Below are 7 crystals of space group Cc that contain sulfur with their formation energy and reflectance at 589 nm. The values come from r2SCAN calculations run in VASP.

| crystal | formation energy (eV/atom) | reflectance at 589 nm (%) |
|---|---|---|
| Ga2S3 | -0.8208 | 19.65 |
| Al2TeSeS | -0.9608 | 19.28 |
| In2S3 | -0.7379 | 20.52 |
| AlGaTeSeS | -0.8019 | 21.51 |
| GaInS3 | -0.7679 | 19.87 |
| Ga2TeSeS | -0.6603 | 23.56 |
| Cu2GeS3 | -0.4237 | 29.60 |

Crystals with a higher formation energy tend to have a higher reflectance at 589 nm as well. Compare In2S3 with AlGaTeSeS. With -0.7379 eV/atom against -0.8019 eV/atom, In2S3 has the higher formation energy. Its reflectance at 589 nm, however, is lower, at 20.52 % against 21.51 %. At one end of the formation energy column stands Cu2GeS3 with -0.4237 eV/atom. At the other end stands Al2TeSeS with -0.9608 eV/atom.